## Computed surface energy and band gap across films that contain arsenic

The following values of surface energy and band gap were calculated for 12 films that contain arsenic with r2SCAN, using GPAW.

| crystal | crystal structure | film | surface energy (J/m²) | band gap (eV) |
|---|---|---|---|---|
| AlGa2As3(010) | Cmc2_1 | 3.5 Å | 0.545 | 2.46 |
| Ga3AlAs4(11-20) | P3m1 | 8.0 Å | 0.658 | 1.78 |
| Ga2SbAs(11-20) | P3m1 | 8.4 Å | 0.481 | 1.35 |
| AlAs(110) | zinc blende | 18.1 Å | 0.860 | 1.32 |
| In3SbAsP(010) | Cm | 8.9 Å | 0.529 | 1.28 |
| Ga3Sb2As(100) | I-4m2 | 8.5 Å | 0.583 | 0.73 |
| BaCd2As2(10-11) | P-3m1 | 10.4 Å | 0.729 | 0.63 |
| AlGa4As5(010) | Cm | 6.0 Å | 0.793 | 0.58 |
| TaNbAsP(010) | Cm | 8.4 Å | 2.606 | 0.00 |
| NbAs2(100) | C2/m | 16.3 Å | 1.569 | 0.00 |
| TaSiAs(100) | P4/nmm | 8.7 Å | 2.018 | 0.00 |
| PdPtAs4(100) | P-1 | 8.4 Å | 1.337 | 0.00 |

The surface energy is mostly lower where the band gap is larger, though not in every case. Ga3AlAs4(11-20) and In3SbAsP(010) run against this tendency: Ga3AlAs4(11-20) has the larger band gap (1.78 eV against 1.28 eV), yet its surface energy is higher (0.658 J/m² against 0.529 J/m²). The tendency also fails for AlGa2As3(010) relative to Ga2SbAs(11-20). With a larger band gap of 2.46 eV compared with 1.35 eV, AlGa2As3(010) nevertheless shows a higher surface energy, 0.545 J/m² against 0.481 J/m². The 5 crystals that contain gallium have a mean surface energy of 0.612 J/m², the others one of 1.378 J/m². At 2.606 J/m², the surface energy of TaNbAsP(010) is the highest in the set. That of Ga2SbAs(11-20), 0.481 J/m², is the lowest.